**Computed values of volume per atom, lattice parameter b and band gap for crystals of space group P2/m that contain sulfur**

The following values of volume per atom, lattice parameter b and band gap were computed for 6 crystals of space group P2/m that contain sulfur. All calculations were performed with LDA in SIESTA.

```
crystal,volume per atom (Å³),b (Å),band gap (eV)
Pb8Se5S3,27.19,4.253,0.165
PtSnSe2S2,21.33,3.730,0.189
Al4Se3S3,19.65,3.551,0.497
NbPtS4,18.25,3.468,0.000
TaPtS4,18.33,3.464,0.000
NbMoS4,17.59,3.204,0.000
```

Crystals with a larger lattice parameter b are generally found to have a larger band gap as well, although the trend is not followed in every case. The trend does not hold for Pb8Se5S3 and Al4Se3S3: although Pb8Se5S3 has the larger lattice parameter b of the two (4.253 Å against 3.551 Å), its band gap of 0.165 eV is smaller than the 0.497 eV of Al4Se3S3. Averaged over the 3 crystals that contain selenium, the band gap comes to 0.284 eV, against 0.000 eV for the crystals that do not.